## Calculated values of volume per atom and density across crystals of space group Cm

Below we give the volume per atom and density for 8 crystals of space group Cm, as calculated with LDA in VASP. The mean atomic mass does not come from the calculations but follows directly from the formula. Measured volumes are usually slightly larger than those from LDA, and measured densities accordingly slightly lower. Whether all of these crystals can be prepared remains open from such calculations, since some exist only on paper.

```
crystal      volume per atom (Å³)  density (g/cm³)  mean atomic mass (u)
AlIn5Sb5As                  31.79             5.59                   107
Cd2HgSeS2                   25.36             6.21                    95
Zn4CdTe3Se2                 25.98             5.85                    91
Si5Sn3                      24.34             4.23                    62
Si2GeSn                     23.50             4.37                    62
Si7Ge3SnC5                  14.10             4.37                    37
Zn2Al3GaO8                   9.80             4.95                    29
GeC7                         7.08             4.60                    20
```

A higher mean atomic mass mostly goes with a larger volume per atom in this set. One exception is Cd2HgSeS2: its mean atomic mass is higher than that of Zn4CdTe3Se2 (95 u against 91 u), yet its volume per atom is smaller (25.36 Å³ against 25.98 Å³).